Net spin moment per atom and mean nearest-neighbour distance for a set of crystals that contain tellurium

Please find below the net spin moment per atom and mean nearest-neighbour distance of 6 crystals that contain tellurium, which I calculated with PBE in the unnamed plane-wave code. The column for mean atomic mass requires no calculation, since it follows from the formula.

| crystal | structure | mean atomic mass (u) | net moment per atom (μB) | mean nearest-neighbour distance (Å) |
|---|---|---|---|---|
| PrSbTe | P4/nmm | 130.1 | 0.67 | 3.1717 |
| CsMnAs2Te7 | C2 | 111.9 | 0.25 | 2.8090 |
| Cr3Te4 | C2/m | 95.2 | 1.43 | 2.7527 |
| MoTe2 | Pa-3 | 117.0 | 0.67 | 2.7927 |
| MnPtTe2 | P-3m1 | 126.3 | 0.92 | 2.8318 |
| NiCu2Te3 | P-6m2 | 94.8 | 0.04 | 2.5267 |

The mean nearest-neighbour distance ranges from 2.5267 Å for NiCu2Te3 to 3.1717 Å for PrSbTe. The mean atomic mass and the mean nearest-neighbour distance tend to rise together: crystals with a higher mean atomic mass mostly show a larger mean nearest-neighbour distance. This does not hold for MoTe2 and CsMnAs2Te7. The mean atomic mass of MoTe2 is higher, at 117.0 u against 111.9 u, but its mean nearest-neighbour distance is smaller, at 2.7927 Å against 2.8090 Å.